Table of minimum optical phonon frequency, density, mean nearest-neighbour distance and maximum zone-centre phonon frequency without LO shift for crystals that contain sulfur

For this exercise we computed the minimum optical phonon frequency, density, mean nearest-neighbour distance and maximum zone-centre phonon frequency without LO shift of 12 crystals that contain sulfur with PET-OMat-S, using UPET, and collected the results in the following table.

```
crystal	structure	min. optical phonon at Γ (cm⁻¹)	density (g/cm³)	mean nearest-neighbour distance (Å)	max. phonon at Γ, no LO shift (cm⁻¹)
Ca3Se2S	P-6m2	71	3.343	2.94	279.97
Hg4Te2SeS	P3m1	17	7.382	2.73	221.18
Ag8SeS3	Pm-3m	-47	6.918	2.71	208.34
Cd5PbS6	Cm	37	4.811	2.59	278.66
MgHg5S6	Cm	25	6.415	2.56	316.10
Mg2Cd3TeS4	I-4m2	30	3.997	2.55	350.85
Zn2Hg3Se2S3	Cm	24	6.449	2.46	289.15
Zn2Cd3HgS6	Cm	28	4.923	2.45	297.29
MgAl2S4	spinel	131	2.554	2.43	413.23
TaNbS5	Amm2	-157	4.125	2.39	389.72
ZnCuSeS	P3m1	62	4.866	2.33	283.58
KBS2	R3m	-74	2.317	2.13	900.97
```

As for the density, the two ends of the range are marked by Hg4Te2SeS with 7.382 g/cm³ and by KBS2 with 2.317 g/cm³. As a rule, though not without exceptions, the crystals whose maximum zone-centre phonon frequency without LO shift is higher are those whose density is lower. Not every pair follows the trend. Compare MgHg5S6 and Ca3Se2S: the maximum zone-centre phonon frequency without LO shift is 316.10 cm⁻¹ for MgHg5S6 and 279.97 cm⁻¹ for Ca3Se2S, while the density is 6.415 g/cm³ and 3.343 g/cm³, so here the density is higher for the crystal whose maximum zone-centre phonon frequency without LO shift is higher. Another counterexample is found in Zn2Hg3Se2S3 and Cd5PbS6, since Zn2Hg3Se2S3 has the higher maximum zone-centre phonon frequency without LO shift of the two (289.15 cm⁻¹, compared with 278.66 cm⁻¹ for Cd5PbS6) and yet its density, 6.449 g/cm³, is higher than the 4.811 g/cm³ of Cd5PbS6. For the 4 crystals in the table that contain mercury, the density averages 6.292 g/cm³. The other crystals have a mean density of 4.116 g/cm³. Where the table gives a negative phonon frequency, the frequency is in fact imaginary, and we take this as a sign that the structure is not stable as it stands.